# Elemental crystals: density and volume per atom

Listed here are 8 elemental crystals together with their density and volume per atom. The calculations used B86bPBE as implemented in ABACUS.

```
crystal	structure	density (g/cm³)	volume per atom (Å³)
Ge	diamond	5.0	24.1
C	diamond	3.5	5.7
Pd	fcc	11.4	15.4
Pt	fcc	20.5	15.8
Li	bcc	0.6	20.4
W	bcc	18.8	16.2
Ge	I4_1/amd	6.2	19.5
Pb	fcc	10.6	32.6
```

At the top of the range in volume per atom stands Pb with 32.6 Å³. At the bottom stands C with 5.7 Å³. In this table, density and volume per atom show no clear relation. For any crystal, density in g/cm³ is 1.6605 times the mean atomic mass in u, divided by the volume per atom in Å³.